**Table: maximum gap near the Fermi level and defect formation energy of nickel vacancies**

The table below lists the maximum gap near the Fermi level and defect formation energy of 8 nickel vacancies, calculated with r2SCAN in VASP 6.6.1.

| crystal | crystal structure | defect | max. gap near the Fermi level (eV) | defect formation energy (eV) |
|---|---|---|---|---|
| KNiPS4 | P4_2/mnm | Ni vacancy (site 2 of 2), cell of 27 atoms | 0.7 | 2.332 |
| ZrHf2Ni4Sb4 | I-42m | Ni vacancy, cell of 32 atoms | 0.5 | 1.390 |
| Na2NiO2 | Immm | Ni vacancy, cell of 34 atoms | 1.1 | 3.347 |
| Zr3Ni3Sb4 | I-43d | Ni vacancy, cell of 39 atoms | 0.3 | 1.220 |
| Ga2NiS4 | – | Ni vacancy, sheet, cell of 27 atoms | 0.5 | 2.610 |
| RbNiCl3 | P6_3/mmc | Ni vacancy, cell of 29 atoms | 1.4 | 3.848 |
| MnNiHO3 | Cmc2_1 | Ni vacancy, cell of 23 atoms | 0.7 | 2.673 |
| NiWO4 | P2/c | Ni vacancy, cell of 23 atoms | 1.3 | 4.902 |

If the crystals are compared in pairs, the one with the higher defect formation energy usually also has the larger maximum gap near the Fermi level. The trend does not hold everywhere. Compare the Ni vacancy in Ga2NiS4 and the Ni vacancy in KNiPS4, with a defect formation energy of 2.610 eV and 2.332 eV respectively. Although the Ni vacancy in Ga2NiS4 has the higher defect formation energy, its maximum gap near the Fermi level of 0.5 eV is smaller than the 0.7 eV found for the Ni vacancy in KNiPS4. The Ni vacancy in NiWO4 has the highest defect formation energy in the table, at 4.902 eV, whereas the lowest defect formation energy belongs to the Ni vacancy in Zr3Ni3Sb4, at 1.220 eV.